The table lists the outward shift of the neighbours, maximum shift of a host atom and gap between filled and empty levels of 8 oxygen vacancies. All values were calculated with PBEsol in VASP.

```
crystal     crystal structure                                                                defect  mean outward shift of neighbours (Å)  max. shift of a host atom (Å)  gap between filled and empty levels (eV)
CdO                 rock salt                                           O vacancy, cell of 31 atoms                                 -0.02                            0.0                                     0.274
TiO2                 I4_1/amd  O vacancy, +2.4% biaxial strain in the (001) plane, cell of 23 atoms                                 -0.10                            0.2                                     0.489
La4Y2O9                  C2/m                             O vacancy (site 5 of 5), cell of 29 atoms                                  0.01                            0.1                                     0.643
CaZnO2                   P3m1                             O vacancy (site 5 of 6), cell of 35 atoms                                 -0.01                            0.1                                     0.818
Ba2Hf7O16                 R-3                             O vacancy (site 1 of 4), cell of 24 atoms                                 -0.05                            0.1                                     1.016
Ti4PbP6O24                R-3                             O vacancy (site 2 of 4), cell of 34 atoms                                 -0.27                            0.3                                     2.043
Al2Ga2SiO8               C2/m                   O vacancy (next to 1 Ga and 2 Si), cell of 25 atoms                                 -0.09                            0.4                                     2.670
Al2SiO5                  Pnma                   O vacancy (next to 1 Al and 1 Si), cell of 31 atoms                                 -0.28                            0.3                                     4.534
```

The maximum shift of a host atom of the O vacancy in Al2Ga2SiO8 is the largest in this set, at 0.4 Å. At the other end, the O vacancy in CdO has a maximum shift of a host atom of 0.0 Å. Sorting by maximum shift of a host atom roughly sorts the crystals by gap between filled and empty levels as well. Where the maximum shift of a host atom is larger, the gap between filled and empty levels is usually larger. The O vacancy in TiO2 and the O vacancy in CaZnO2 run against this trend. The O vacancy in TiO2 has the larger maximum shift of a host atom (0.2 Å against 0.1 Å). Yet its gap between filled and empty levels is smaller, at 0.489 eV against 0.818 eV.